The table lists the volume per atom, density of states near the Fermi level and Fermi velocity of 7 crystals of two elements, calculated with rVV10 in VASP 6.6.1.

\begin{tabular}{lrrr}
\hline
crystal & volume per atom (Å³) & DOS within 0.2 eV of the Fermi level (states/eV per atom) & mean Fermi velocity (×10⁵ m/s) \\
\hline
TiV (WC type) & 15.6 & 1.825 & 2.378 \\
AlCo (CsCl type) & 11.7 & 0.439 & 2.785 \\
YZn (CsCl type) & 23.0 & 1.170 & 2.941 \\
CoSn (NiAs type) & 17.6 & 1.021 & 3.103 \\
ReW2 (Fmmm) & 16.2 & 0.778 & 6.307 \\
WP (WC type) & 15.0 & 0.418 & 6.326 \\
Al2Cu (Immm) & 14.7 & 0.346 & 10.847 \\
\hline
\end{tabular}

In general, the volume per atom is larger where the density of states near the Fermi level is higher. The tendency fails for TiV and CoSn. Although TiV has the higher density of states near the Fermi level, 1.825 states/eV per atom against 1.021 states/eV per atom, its volume per atom of 15.6 Å³ is smaller than the 17.6 Å³ of CoSn. Of the crystals listed, YZn has the largest volume per atom (23.0 Å³) and AlCo the smallest (11.7 Å³).